The table below lists the mean nearest-neighbour distance and formation energy of 11 crystals that contain aluminium, calculated with MACE-MPA-0+D3(BJ) in MACE 0.3.16.

| crystal | mean nearest-neighbour distance (Å) | formation energy (eV/atom) |
|---|---|---|
| AlBiO3 (R3c) | 1.983 | -2.3398 |
| Al2GaInN4 (Pmm2) | 1.935 | -0.9126 |
| MgAl2Se2S2 (R-3m) | 2.302 | -1.1617 |
| Al2InSbAs2 (Cm) | 2.506 | -0.2301 |
| BaAl2PbO6 (I-42m) | 2.056 | -2.4415 |
| Al2GaSbAs2 (Imm2) | 2.481 | -0.2841 |
| AlGa2As2P (Imm2) | 2.410 | -0.3890 |
| Al3GaO6 (R3) | 1.873 | -2.9637 |
| GaAl3As4 (Cc) | 2.452 | -0.4001 |
| TiTaAlO6 (P4_2nm) | 1.931 | -3.1544 |
| Al4Se3S (P3m1) | 2.411 | -0.7118 |

A higher formation energy mostly goes together with a larger mean nearest-neighbour distance in this table. A counterexample is given by Al2GaInN4 and BaAl2PbO6. Although Al2GaInN4 has the higher formation energy (-0.9126 eV/atom against -2.4415 eV/atom), a smaller mean nearest-neighbour distance is obtained for it (1.935 Å against 2.056 Å). The largest mean nearest-neighbour distance in the table is found for Al2InSbAs2 (2.506 Å), and the smallest mean nearest-neighbour distance for Al3GaO6 (1.873 Å).